**Properties of crystals of two elements: density of states near the Fermi level and mean nearest-neighbour distance**

Listed here are density of states near the Fermi level and mean nearest-neighbour distance for 10 crystals of two elements. The values were obtained from calculations with PBEsol in the unnamed code. No calculation is involved in the mean atomic mass, which is fixed by the formula.

\begin{tabular}{lrrrr}
\hline
crystal & structure & mean atomic mass (u) & DOS within 0.2 eV of the Fermi level (states/eV per atom) & mean nearest-neighbour distance (Å) \\
\hline
Na2Br3 & R-3c & 57.1 & 0.79 & 2.9288 \\
TiAl2 & I4/mmm & 33.9 & 0.51 & 2.7785 \\
GdS & rock salt & 94.7 & 0.77 & 2.7618 \\
In2Ni & CdI2 type & 96.1 & 0.61 & 2.6242 \\
In2Se3 & C2/m & 93.3 & 0.11 & 2.6203 \\
NbAs & WC type & 83.9 & 0.20 & 2.6084 \\
MnW & R-3m & 119.4 & 1.26 & 2.6054 \\
PdGe & I-4m2 & 89.5 & 0.51 & 2.5488 \\
NiCu2 & Immm & 61.9 & 0.58 & 2.4794 \\
CoCu & P2/m & 61.2 & 0.88 & 2.4252 \\
\hline
\end{tabular}

The mean nearest-neighbour distance ranges from 2.4252 Å for CoCu to 2.9288 Å for Na2Br3. No clear relation between the mean atomic mass and the mean nearest-neighbour distance is seen in this table.